For 20 crystals of space group C222 we calculated the density and lattice parameter a with PET-OMat-S+D3(BJ), using UPET, and the results are collected in the table below. Do not count the mean atomic mass among the results. You can work it out from the formula.

| crystal | density (g/cm³) | a (Å) | mean atomic mass (u) |
|---|---|---|---|
| AlGa2In2P5 | 4.12 | 5.6089 | 55.1 |
| Al5InP6 | 2.87 | 5.5198 | 36.3 |
| Al5InAs6 | 4.10 | 5.7367 | 58.3 |
| Sn2Se6C | 3.98 | 6.3837 | 80.4 |
| Si2SnO6 | 3.08 | 5.2212 | 30.1 |
| Si2GeO6 | 2.82 | 5.1456 | 25.0 |
| Ga2InN3 | 6.39 | 4.6767 | 49.4 |
| W2MoSi6 | 8.87 | 4.5635 | 70.2 |
| Al2GaN3 | 4.25 | 4.4204 | 27.6 |
| Ge2CO6 | 3.54 | 5.0103 | 28.1 |
| ZrTi3O8 | 4.11 | 5.4376 | 30.2 |
| TiSi2O6 | 2.34 | 5.1519 | 22.2 |
| ZrHf3O8 | 7.42 | 5.6563 | 62.9 |
| Ga2InP3 | 4.39 | 5.5878 | 57.9 |
| HfSi2O6 | 3.59 | 5.1675 | 36.7 |
| ZrHf2TiO8 | 6.42 | 5.5817 | 52.0 |
| Al5InSb6 | 4.52 | 6.2123 | 81.7 |
| Al3SbAs2 | 3.94 | 5.8291 | 58.8 |
| ZrSi2O6 | 2.61 | 5.1662 | 27.0 |
| In4CuAgAs2Te4 | 5.85 | 6.2534 | 107.6 |

A rough rule holds in this set. A higher mean atomic mass tends to come with a larger lattice parameter a. Treat it as a tendency only. Not every pair follows the trend. For W2MoSi6 the mean atomic mass is 70.2 u and the lattice parameter a is 4.5635 Å. For Al5InP6 they are 36.3 u and 5.5198 Å. So W2MoSi6 has the higher mean atomic mass, but its lattice parameter a is smaller.